The table lists the elastic constant C12, Debye temperature and Young's modulus of 8 crystals of space group Fm-3m, calculated at the PET-OMat-S level with UPET 0.3.1. The mean atomic mass listed in the table is derived from the composition rather than from the calculations.

```
crystal    C12 (GPa)  elastic Debye temperature (K)  Young's modulus (GPa)  mean atomic mass (u)
LaAl2FeO6     123.70                            599                    219                  34.5
Ba2MgTeO6      79.47                            454                    169                  52.3
Ba2FeTeO6     104.48                            314                     91                  55.4
BaCaMn2O6      71.20                            566                    200                  38.3
Rh7W          191.65                            445                    355                 113.0
Cs2TlNiF6      28.29                            249                     59                  64.3
MnNi6Pt       162.92                            427                    236                  75.3
Cu7W          141.53                            287                    113                  78.6
```

Of all entries, Rh7W shows the highest Young's modulus, 355 GPa, whereas the Young's modulus of Cs2TlNiF6, 59 GPa, is the lowest. In general, the Young's modulus is higher where the elastic constant C12 is higher, although the relation is not strict. A counterexample is given by Ba2FeTeO6 and BaCaMn2O6. With an elastic constant C12 of 104.48 GPa, Ba2FeTeO6 exceeds BaCaMn2O6 (71.20 GPa) in this respect, but its Young's modulus, 91 GPa, is lower than the 200 GPa found for BaCaMn2O6.